# Crystals that contain nitrogen: volume per atom, minimum optical phonon frequency, maximum zone-centre phonon frequency without LO shift and density

The table lists volume per atom, minimum optical phonon frequency, maximum zone-centre phonon frequency without LO shift and density for 8 crystals that contain nitrogen. All values were calculated with MACE-MPA-0 in MACE.

| crystal | volume per atom (Å³) | min. optical phonon at Γ (cm⁻¹) | max. phonon at Γ, no LO shift (cm⁻¹) | density (g/cm³) |
|---|---|---|---|---|
| Hf3Nb5N8 (Fmm2) | 11.1 | 96.17 | 619 | 10.4 |
| YGaBN3 (P3m1) | 11.8 | -177.95 | 973 | 4.9 |
| ZnAgN (half-Heusler) | 13.8 | -78.72 | 146 | 7.5 |
| LuY3Si6N8O6 (Cm) | 11.9 | 64.04 | 1070 | 4.8 |
| CrBeN2 (P6_3/mmc) | 7.3 | 102.57 | 716 | 5.1 |
| ScGa3In4N8 (Pm) | 14.2 | 65.73 | 636 | 6.0 |
| B5SbN6 (P3m1) | 7.3 | 87.06 | 1180 | 4.9 |
| MnBeN2 (P6_3/mmc) | 7.3 | -220.70 | 638 | 5.2 |

As a rule, a higher density goes with a lower maximum zone-centre phonon frequency without LO shift. Some crystals may not follow it. Take Hf3Nb5N8 and ZnAgN. Hf3Nb5N8 has the higher density, 10.4 g/cm³ against 7.5 g/cm³. But its maximum zone-centre phonon frequency without LO shift is higher, 619 cm⁻¹ against 146 cm⁻¹. At the top of the range is Hf3Nb5N8, with the highest density: 10.4 g/cm³. At the bottom is LuY3Si6N8O6, with 4.8 g/cm³.

Some entries in the table are negative. These are imaginary frequencies, written with a minus sign. They tell us that the structure is unstable as given.